Calculated values: lattice parameter c and minimum direct gap of crystals with the rutile structure

For 11 crystals with the rutile structure, the lattice parameter c and minimum direct gap given below were calculated with AM05 using SIESTA.

| crystal | c (Å) | minimum direct gap (eV) |
|---|---|---|
| MgF2 | 3.115 | 6.67 |
| SiO2 | 2.683 | 5.20 |
| SrBr2 | 4.698 | 4.76 |
| CaBr2 | 4.384 | 4.36 |
| MgH2 | 3.050 | 4.32 |
| HfO2 | 3.206 | 3.83 |
| ZrO2 | 3.250 | 3.49 |
| PbBr2 | 4.616 | 2.74 |
| SnBr2 | 4.456 | 1.89 |
| TiO2 | 2.948 | 1.81 |
| GeO2 | 2.918 | 0.93 |

In these crystals, the lattice parameter c and the minimum direct gap do not appear to be related in any clear way.